The elastic constant C12, mean nearest-neighbour distance, transverse speed of sound and longitudinal speed of sound of crystals that contain thorium

This table contains 13 crystals that contain thorium together with their elastic constant C12, mean nearest-neighbour distance, transverse speed of sound and longitudinal speed of sound. None of the values were taken from elsewhere, since I calculated all of them with SevenNet-l3i5 in SevenNet 0.13.0.

```
crystal                C12 (GPa)  mean nearest-neighbour distance (Å)  transverse speed of sound (km/s)  longitudinal speed of sound (km/s)
ThSO (P4/nmm)              87.96                               2.5996                               2.5                                 4.8
ThNi2P2 (P4/nmm)          132.47                               2.4593                               2.5                                 5.3
ThN (rock salt)           141.86                               2.5876                               2.3                                 4.8
ThSeO (P4/nmm)            100.32                               2.6532                               2.2                                 4.3
ThTeO (P4/nmm)             67.10                               2.7227                               1.9                                 3.6
ThNiSn (half-Heusler)      77.22                               2.8451                               1.9                                 4.2
ThPt2Si2 (Fmmm)            98.37                               2.6001                               1.9                                 4.1
ThPdSn (half-Heusler)      67.03                               2.9466                               1.6                                 3.6
ThAsTe (P4/nmm)            53.69                               3.1206                               1.6                                 3.4
Th2Al (I4/mcm)             74.40                               3.1026                               1.5                                 3.2
Th5Sb3 (P6_3/mcm)          70.82                               3.1811                               1.4                                 3.1
Th3Pb2 (P4/mbm)            60.84                               3.2733                               1.4                                 3.0
ThBiSe (P4/nmm)            82.60                               3.0390                               1.3                                 3.1
```

Of all the crystals in the table, ThN has the highest elastic constant C12 (141.86 GPa) and ThAsTe the lowest (53.69 GPa). When I compared the mean nearest-neighbour distance with the elastic constant C12, a larger mean nearest-neighbour distance was most of the time linked to a lower elastic constant C12. I noticed at least one case that does not fit. With 3.0390 Å, the mean nearest-neighbour distance of ThBiSe is larger than the 2.7227 Å of ThTeO, but the elastic constant C12 of ThBiSe is higher, at 82.60 GPa against 67.10 GPa. A further exception in my data is ThSeO compared with ThSO. Although the mean nearest-neighbour distance of ThSeO is larger (2.6532 Å, against 2.5996 Å for ThSO), its elastic constant C12 is higher, at 100.32 GPa compared with 87.96 GPa.